For 11 films with (0001) faces we calculated the electron affinity, band gap and ionisation energy with PBE, using SIESTA 5.4.2. The results are collected in the table below. The structures used here were first relaxed with PBEsol. The tabulated values were then calculated on those fixed structures.

| crystal | crystal structure | film | electron affinity (eV) | band gap (eV) | ionisation energy (eV) |
|---|---|---|---|---|---|
| Y2O3(0001) | R-3c | 10.0 Å | 0.475 | 2.9 | 3.4 |
| La2O3(0001) | P-3m1 | 18.1 Å | 1.363 | 4.0 | 5.3 |
| Al2O3(0001) | R-3c | 10.8 Å | 1.578 | 5.0 | 6.6 |
| MgTiO3(0001) | – | 9 Å, Mg at the surface | 2.210 | 3.7 | 5.9 |
| Al3GaO6(0001) | – | 9 Å, Ga at the surface | 2.268 | 4.1 | 6.3 |
| CaMg2Sb2(0001) | P-3m1 | 22.4 Å | 2.418 | 1.2 | 3.6 |
| AlGaO3(0001) | R-3 | 13.3 Å | 2.799 | 3.8 | 6.6 |
| Lu2S3(0001) | R-3c | 6.0 Å | 2.873 | 1.7 | 4.6 |
| MgTi2GeO6(0001) | – | 9 Å, Ge at the surface | 3.611 | 2.5 | 6.1 |
| Ge(0001) | P6_3/mmc | 19.7 Å, H-capped | 3.980 | 0.2 | 4.2 |
| GeSn(0001) | R-3m | 7.1 Å, H-capped | 4.226 | 0.3 | 4.5 |

The electron affinity spans a range from 0.475 eV for Y2O3(0001) up to 4.226 eV for GeSn(0001). Sorting by band gap and by electron affinity gives broadly opposite orders, since crystals with a larger band gap tend to have a smaller electron affinity. When Al3GaO6(0001) and Y2O3(0001) are compared, the tendency is reversed: Al3GaO6(0001) has the larger band gap, 4.1 eV against 2.9 eV, yet its electron affinity is larger, 2.268 eV against 0.475 eV. The 3 crystals that contain germanium have a mean electron affinity of 3.939 eV. The others average 1.998 eV.